Mean nearest-neighbour distance and density for a set of crystals of space group I4/m

For 11 crystals of space group I4/m, the mean nearest-neighbour distance and density were calculated with EAM. The calculations were run in LAMMPS, and the results are collected in the table below. Mean atomic masses are taken from the formula of each crystal.

| crystal | mean nearest-neighbour distance (Å) | density (g/cm³) | mean atomic mass (u) |
|---|---|---|---|
| CoPt4 | 2.68 | 19.681 | 167.9 |
| Au4W | 2.88 | 18.580 | 194.3 |
| AlPt4 | 2.77 | 17.868 | 161.5 |
| WMo4 | 2.73 | 11.989 | 113.5 |
| CoAg4 | 2.79 | 10.229 | 98.1 |
| Ag4Mo | 2.88 | 10.184 | 105.5 |
| AlPd4 | 2.75 | 9.970 | 90.5 |
| TiMo4 | 2.73 | 9.005 | 86.3 |
| CoCu4 | 2.54 | 8.897 | 62.6 |
| Fe4Ni | 2.47 | 8.025 | 56.4 |
| Al4Pt | 2.79 | 6.501 | 60.6 |

- The density ranges from 6.501 g/cm³ for Al4Pt to 19.681 g/cm³ for CoPt4.
- The table shows a tendency for the mean atomic mass to grow as the density grows.
- CoPt4 and Au4W run against this tendency. CoPt4 has the higher density (19.681 g/cm³ against 18.580 g/cm³), yet its mean atomic mass is lower (167.9 u against 194.3 u).
- The heavier atoms of Au4W would, taken alone, make it denser than CoPt4. Its atoms, however, take up more room. The volume per atom is 17.4 Å³ for Au4W and 14.2 Å³ for CoPt4. Since density is mean atomic mass over volume per atom, this difference decides the outcome.